### Volume per atom and formation energy in a set of crystals of two elements

Below are the volume per atom and formation energy of 16 crystals of two elements. We calculated them with MACE-MPA-0+D3(BJ), using MACE. Bear in mind that the mean atomic mass is not a computed value. The formula fixes it.

```
crystal  structure  mean atomic mass (u)  volume per atom (Å³)  formation energy (eV/atom)
H2O         Cmc2_1                   6.0                   9.6                     -1.2580
TiO2      P4_2/nmc                  26.6                  10.0                     -3.1035
Si3N4         P31c                  20.0                  10.5                     -1.2767
Sc2O3         C2/m                  27.6                  12.1                     -3.7060
SiO2      P4_32_12                  20.0                  14.0                     -2.9922
Nb2O5         Pmmn                  38.0                  14.5                     -2.6982
SrO      rock salt                  51.8                  17.1                     -2.9977
Ca3N2         R-3c                  29.6                  17.6                     -0.9490
Ag2O         Pn-3m                  77.2                  18.1                     -0.1030
TiO2        P6_422                  26.6                  20.0                     -3.0829
MoSe2       P2_1/m                  84.6                  20.2                     -0.6013
SnO2          Imma                  50.2                  21.8                     -1.5665
Sb2S3         Pnma                  67.9                  24.0                     -0.3886
AgCl      P6_3/mmc                  71.7                  25.2                     -0.5131
Se2C          R-3c                  56.7                  28.6                      0.6865
InTe         P-6m2                 121.2                  35.2                     -0.2717
```

InTe has the largest volume per atom in the table, at 35.2 Å³. H2O has the smallest volume per atom, at 9.6 Å³. Here mean atomic mass and volume per atom mostly rise together. A higher mean atomic mass usually comes with a larger volume per atom. MoSe2 and Se2C break the pattern. With 84.6 u against 56.7 u, MoSe2 has the higher mean atomic mass. Its volume per atom of 20.2 Å³ is smaller than the 28.6 Å³ of Se2C.